## Calculated change in volume per atom, distance to the site's neighbours and maximum gap near the Fermi level of point defects in crystals that contain tellurium

Below are calculated values of the change in volume per atom, distance to the site's neighbours and maximum gap near the Fermi level for 14 point defects in crystals that contain tellurium. The method is HSE06, and the program is the unnamed code.

| crystal | crystal structure | defect | change in volume (%) | mean distance to neighbours (Å) | max. gap near the Fermi level (eV) |
|---|---|---|---|---|---|
| ZnTe | P6_422 | 16.7% Hg | 3.833 | 2.99 | 1.248 |
| VAg3Te4 | P-43m | Na-doped, cell of 32 atoms | 3.519 | 2.96 | 1.265 |
| GaCuTe2 | I-42d | 25% Ag | 2.901 | 2.75 | 1.228 |
| AgInTe2 | I-42d | I-doped, cell of 32 atoms | 1.759 | 3.06 | 0.867 |
| MgTe | R3m | Ca-doped, cell of 42 atoms | 1.355 | 3.02 | 3.294 |
| GaAgTe2 | I-42d | Hg-doped, cell of 32 atoms | 0.886 | 2.81 | 1.091 |
| HgZnTe2 | I-42d | Bi-doped, cell of 32 atoms | 0.370 | 2.78 | 0.531 |
| Ga2TeS2 | I4_1md | Sb-doped, cell of 40 atoms | -0.034 | 2.63 | 1.716 |
| In4CuAg3Te8 | P-4 | Sb-doped, cell of 32 atoms | -0.298 | 2.74 | 0.688 |
| Mg2Zn2Hg3Te7 | Cm | 14.3% Sb | -0.361 | 2.77 | 0.292 |
| Bi2TeO2 | I4/mmm | 25% Sb | -0.678 | 2.13 | 0.426 |
| MgHgTe2 | I-42d | 25% Ag | -0.862 | 2.77 | 1.182 |
| BeTe | zinc blende | 6.25% S | -2.536 | 2.18 | 2.616 |
| GaInTe2 | I4/mcm | 25% S | -4.229 | 2.29 | 0.228 |

As a tendency, the distance to the site's neighbours is larger in crystals whose change in volume per atom is larger. This does not hold for every pair. Compare Sb-doped Ga2TeS2 with MgHgTe2 with 25% Ag. The change in volume per atom is larger for Sb-doped Ga2TeS2 (-0.034 %) than for MgHgTe2 with 25% Ag (-0.862 %). Still, the distance to the site's neighbours of Sb-doped Ga2TeS2 is smaller, at 2.63 Å against 2.77 Å. Likewise, GaCuTe2 with 25% Ag has a larger change in volume per atom than Hg-doped GaAgTe2 (2.901 % and 0.886 %). Its distance to the site's neighbours does not follow. It is smaller, with 2.75 Å for GaCuTe2 with 25% Ag and 2.81 Å for Hg-doped GaAgTe2. Of all crystals in the table, I-doped AgInTe2 has the largest distance to the site's neighbours, at 3.06 Å. The smallest distance to the site's neighbours belongs to Bi2TeO2 with 25% Sb, at 2.13 Å.